**Crystals that contain molybdenum: formation energy and maximum atomic spin moment**

For 11 crystals that contain molybdenum, I give the formation energy and maximum atomic spin moment below. These are calculated values, obtained with r2SCAN as implemented in GPAW 26.7.0.

```
crystal,formation energy (eV/atom),max. spin moment of an atom (μB)
Ti2NbMoO8 (C222),-2.8278,2.15
MoPO5 (P4/n),-2.1901,0.86
Co6WMo (P-6m2),0.0956,0.84
In3WMo2O12 (C2/m),-1.9814,0.85
ZrHf2MoO8 (P-42m),-3.2904,1.64
TiV3Mo8 (P-4m2),0.2465,1.21
Co5IrWMo (Amm2),0.0064,1.17
CoRu4Mo3 (C2),0.1392,1.66
Co4RuMo3 (C2),0.2115,1.43
TaIr2MoSi2 (Pmn2_1),-0.7178,0.80
Ti2Cu5AgMo2 (P4mm),0.0717,0.29
```

For maximum atomic spin moment, the range runs from 0.29 μB for Ti2Cu5AgMo2 up to 2.15 μB for Ti2NbMoO8. I find no clear link between the maximum atomic spin moment and the formation energy for these crystals. I note that Co6WMo and In3WMo2O12 are close in maximum atomic spin moment, 0.84 μB versus 0.85 μB, yet far apart in formation energy, 0.0956 eV/atom versus −1.9814 eV/atom.